Using Quantum ESPRESSO with PBEsol, I calculated the net spin moment per atom and mean nearest-neighbour distance of 7 films that contain oxygen, as listed below.

| crystal | crystal structure | film | net moment per atom (μB) | mean nearest-neighbour distance (Å) |
|---|---|---|---|---|
| MnCo2O3(001) | – | 12 Å, Mn at the surface | 1.73 | 2.082 |
| YMnO3(100) | Pnma | 8.4 Å | 0.80 | 1.962 |
| CrO2(100) | P4_2/mnm | 11.0 Å | 0.67 | 1.839 |
| TaCrO4(010) | Cmmm | 6.6 Å | 0.50 | 1.917 |
| NbCrO4(100) | I-4m2 | 7.7 Å | 0.50 | 1.895 |
| NiWO4(001) | P2/c | 4.9 Å | 0.33 | 1.808 |
| VO2(001) | P4_2/mnm | 7.0 Å | 0.20 | 1.820 |

- Crystals with a larger mean nearest-neighbour distance mostly had a larger net spin moment per atom as well.
- One exception was TaCrO4(010): its mean nearest-neighbour distance was larger than that of CrO2(100) (1.917 Å against 1.839 Å), yet its net spin moment per atom was smaller (0.50 μB against 0.67 μB).
- The mean nearest-neighbour distance ranged from 1.808 Å for NiWO4(001) up to 2.082 Å for MnCo2O3(001).